# Mean nearest-neighbour distance and surface energy in a set of films that contain tin

I used SevenNet with SevenNet-0 to calculate the mean nearest-neighbour distance and surface energy of 8 films that contain tin, and the table lists the results.

```
crystal          crystal structure    film  mean nearest-neighbour distance (Å)  surface energy (J/m²)
Mg2SnO4(100)                  Pbam  13.0 Å                                 2.03                  1.421
MgSnN2(11-20)                P-6m2   5.6 Å                                 2.12                  1.183
GeSnO4(010)                   Cmmm   6.6 Å                                 1.95                  0.811
Cd2SnO4(010)                  Pbam   5.0 Å                                 2.11                  0.727
Si3Ge3SnC(010)                  Cm   9.6 Å                                 2.18                  0.675
AuSn4(001)                    Ccce  10.0 Å                                 2.81                  0.233
SnS(010)                      Pnma   4.0 Å                                 2.55                  0.175
Sn5Se3S2(11-20)               R-3m   4.2 Å                                 2.72                  0.095
```

The mean nearest-neighbour distance is largest for AuSn4(001) and smallest for GeSnO4(010), with values of 2.81 Å and 1.95 Å. Crystals with a higher surface energy mostly have a smaller mean nearest-neighbour distance. The tendency does not hold for Mg2SnO4(100) and GeSnO4(010). The surface energy is 1.421 J/m² for Mg2SnO4(100) and 0.811 J/m² for GeSnO4(010), so it is higher for Mg2SnO4(100), whereas the mean nearest-neighbour distance of Mg2SnO4(100) (2.03 Å) is larger than that of GeSnO4(010) (1.95 Å).